### Maximum shift of a host atom, density of states near the Fermi level and defect formation energy for titanium vacancies in crystals that contain titanium

Calculations with PBEsol in the unnamed plane-wave code supplied the maximum shift of a host atom, density of states near the Fermi level and defect formation energy shown here for 9 titanium vacancies in crystals that contain titanium.

```
crystal      crystal structure                                                                   defect  max. shift of a host atom (Å)  DOS within 0.4 eV of the Fermi level (states/eV per atom)  defect formation energy (eV)
Ti2SiGe                     Pm                               Ti vacancy (site 6 of 8), cell of 31 atoms                          0.102                                                      0.616                         1.837
Hf2Ti5IrSi8                 Pm                               Ti vacancy (site 4 of 5), cell of 31 atoms                          0.179                                                      0.449                         2.388
TiMo                      Cmmm                                             Ti vacancy, cell of 31 atoms                          0.130                                                      1.075                         2.840
Ti                      P6/mmm                              Ti vacancy (14-fold site), cell of 35 atoms                          0.011                                                      1.222                         3.289
ZrTiN                     Cmmm                                             Ti vacancy, cell of 23 atoms                          0.155                                                      0.635                         3.591
HfTi4N4                   I4/m                                             Ti vacancy, cell of 35 atoms                          0.105                                                      0.404                         3.724
Ti2AlN                    Cmcm  Ti vacancy, −0.5% biaxial strain in the (10-10) plane, cell of 31 atoms                          0.078                                                      0.437                         3.847
Hf3Ti3C2N4                  Cm                       Ti vacancy (next to 3 C and 3 N), cell of 35 atoms                          0.154                                                      0.248                         5.317
Ti3SiC2               P6_3/mmc                               Ti vacancy (6-fold site), cell of 47 atoms                          0.078                                                      0.270                         7.822
```

Values of defect formation energy range from 1.837 eV for the Ti vacancy in Ti2SiGe up to 7.822 eV for the Ti vacancy in Ti3SiC2. Across the table, density of states near the Fermi level mostly falls as defect formation energy increases, so a higher defect formation energy tends to mean a lower density of states near the Fermi level. The Ti vacancy in Ti and the Ti vacancy in Ti2SiGe run against this tendency: the Ti vacancy in Ti has the higher defect formation energy of the two (3.289 eV against 1.837 eV), yet its density of states near the Fermi level is higher (1.222 states/eV per atom against 0.616 states/eV per atom).

Energies refer to neutral defects and to atoms exchanged with the pure elements.